For 16 crystals of space group P6_3mc, we calculated the maximum zone-centre phonon frequencies without LO shift. The calculations used PET-OMat-S and were carried out in UPET. The mean atomic mass is not a computed result. It follows directly from each formula.

| crystal | max. phonon at Γ, no LO shift (cm⁻¹) | mean atomic mass (u) |
|---|---|---|
| HfTaFe4 | 331.7 | 97.14 |
| Sc2BN3 | 1215.5 | 23.79 |
| TaCrAlC | 643.7 | 67.98 |
| NbBC2 | 808.0 | 31.93 |
| KHgAs | 133.7 | 104.87 |
| NbAlC2 | 779.1 | 35.98 |
| ZrTiC2 | 693.8 | 40.78 |
| Ge3Sn | 251.9 | 84.15 |
| KCdSb | 146.1 | 91.09 |
| WC | 685.1 | 97.93 |
| AgSnN | 434.3 | 80.20 |
| TaSiC2 | 722.3 | 58.26 |
| NbGaC2 | 762.5 | 46.66 |
| TiRuWC | 667.8 | 86.20 |
| AlGa2Bi3 | 265.8 | 132.23 |
| TaNbCN | 710.8 | 74.97 |

Of all the crystals here, Sc2BN3 has the highest maximum zone-centre phonon frequency without LO shift, at 1215.5 cm⁻¹. KHgAs has the lowest, at 133.7 cm⁻¹. There is a clear tendency here. The mean atomic mass is usually lower when the maximum zone-centre phonon frequency without LO shift is higher. Compare WC with Ge3Sn. The maximum zone-centre phonon frequency without LO shift is 685.1 cm⁻¹ for WC and 251.9 cm⁻¹ for Ge3Sn. The mean atomic mass is 97.93 u for WC and 84.15 u for Ge3Sn. So WC has the higher maximum zone-centre phonon frequency without LO shift but the higher mean atomic mass. ZrTiC2 and WC have nearly the same maximum zone-centre phonon frequency without LO shift, 693.8 cm⁻¹ and 685.1 cm⁻¹. Their mean atomic mass differs clearly, 40.78 u against 97.93 u. Not all of these crystals are known to be makeable. Calculations of this kind cannot settle that, and some exist only on paper.